## Comparing outward shift of the neighbours and defect formation energy across point defects in crystals that contain germanium

The following table covers 8 point defects in crystals that contain germanium. It shows their calculated outward shift of the neighbours and defect formation energy, obtained with r2SCAN in the unnamed plane-wave code.

| crystal | crystal structure | defect | mean outward shift of neighbours (Å) | defect formation energy (eV) |
|---|---|---|---|---|
| Ge11Pb | P3m1 | Ge vacancy (site 3 of 11), cell of 47 atoms | -0.61 | 0.24 |
| SiGe5Sn2 | R3m | Ge-on-Sn antisite (next to 4 Ge), cell of 32 atoms | -0.12 | -0.13 |
| Hf3Ge2 | P4/mbm | Hf vacancy (6-fold site), cell of 29 atoms | -0.05 | 3.38 |
| VWSi2Ge2 | Amm2 | V-on-W antisite, cell of 36 atoms | -0.03 | -0.39 |
| Mn6ZnGeN2 | P4/mmm | Zn-on-Ge antisite, cell of 40 atoms | -0.01 | -0.52 |
| CdGeAs2 | I-42d | Ge-on-As antisite, cell of 32 atoms | -0.01 | 1.18 |
| Si4Ge3Sn | P3m1 | Si vacancy (next to 4 Si), cell of 31 atoms | 0.01 | 3.37 |
| SiGe | C2/c | Ge-on-Si antisite, cell of 32 atoms | 0.04 | 0.37 |

The defect formation energy does not follow the outward shift of the neighbours in any obvious way. Neither one rises or falls with the other across the table. The outward shift of the neighbours is largest for the Ge-on-Si antisite in SiGe (0.04 Å) and smallest for the Ge vacancy in Ge11Pb (-0.61 Å).